Calculated gap between filled and empty levels and defect formation energy for point defects in crystals that contain tin

Calculations with PBE+D3(BJ) in Quantum ESPRESSO gave gap between filled and empty levels and defect formation energy for 7 point defects in crystals that contain tin, as tabulated below.

| crystal | crystal structure | defect | gap between filled and empty levels (eV) | defect formation energy (eV) |
|---|---|---|---|---|
| Sn2SeS3 | P3m1 | H interstitial, cell of 25 atoms | 0.00 | 0.59 |
| GeSn2Se6 | C2/m | Se vacancy (next to 2 Ge and 1 Sn), cell of 26 atoms | 0.00 | 0.84 |
| SnSe2 | CdI2 type | Sn vacancy, −1% biaxial strain in the (0001) plane, cell of 26 atoms | 0.09 | 1.76 |
| Sn2Se3S | P3m1 | Sn vacancy (next to 6 Se), cell of 23 atoms | 0.33 | 2.76 |
| SnSeS | P3m1 | Se-on-Sn antisite (next to 6 Se), cell of 36 atoms | 0.63 | 1.43 |
| SnS2 | CdI2 type | S-on-Sn antisite, +1% biaxial strain in the (0001) plane, cell of 27 atoms | 1.15 | 3.65 |
| Sn4Se3S5 | Pm | Se-on-Sn antisite (site 3 of 4), cell of 24 atoms | 0.66 | 1.82 |

The table shows a tendency for gap between filled and empty levels to be larger where defect formation energy is higher. An exception: the Sn vacancy in SnSe2 has a defect formation energy of 1.76 eV against 1.43 eV for the Se-on-Sn antisite in SnSeS, so the higher value, but a gap between filled and empty levels of 0.09 eV against 0.63 eV, which is smaller.

The defects are neutral. Their energies are for atoms exchanged with the pure elements.